**Computed change in volume per atom and distance to the site's neighbours of point defects in crystals that contain antimony**

Recorded below are the change in volume per atom and distance to the site's neighbours of 14 point defects in crystals that contain antimony. Every value was calculated with PET-OMat-S using UPET.

| crystal | crystal structure | defect | change in volume (%) | mean distance to neighbours (Å) |
|---|---|---|---|---|
| La2Sb | I4/mmm | 10% Ge, +1.6% biaxial strain in the (001) plane | -0.5 | 3.299 |
| Sr2Ca2BiSbO | I4mm | P-doped, cell of 35 atoms | -2.0 | 3.277 |
| Rb2Mg2BiSb | P4mm | Ag-doped, cell of 24 atoms | -0.6 | 3.035 |
| SrCuSb | P6_3/mmc | 25% Sc | -7.1 | 3.012 |
| Ti3Sb | Pm-3n | 12.5% Ga | -0.9 | 2.851 |
| Ga4CdSb4Se | R3m | Te-doped, cell of 30 atoms | 0.9 | 2.802 |
| PtSb2 | Pa-3 | In-doped, cell of 24 atoms | 0.2 | 2.792 |
| ZnSb | Pbca | Ge-doped, cell of 32 atoms | -1.2 | 2.594 |
| Ir2SbAsS2 | P2_1 | Sn-doped, cell of 24 atoms | 0.0 | 2.583 |
| In4SbAsP2 | P-42m | Si-doped, cell of 32 atoms | -1.6 | 2.578 |
| GaInSbAs | Pmm2 | 12.5% Zn, −2.4% biaxial strain in the (100) plane | -0.3 | 2.562 |
| Al7Sb3As2P2 | R3m | Si-doped, cell of 42 atoms | 0.2 | 2.451 |
| Al3SbAsP | P3m1 | Si-doped, +2.4% biaxial strain in the (0001) plane, cell of 24 atoms | -0.6 | 2.448 |
| Ga3SbP2 | P3m1 | 8.33% Zn | -0.8 | 2.415 |

Between distance to the site's neighbours and change in volume per atom the table reveals no consistent trend.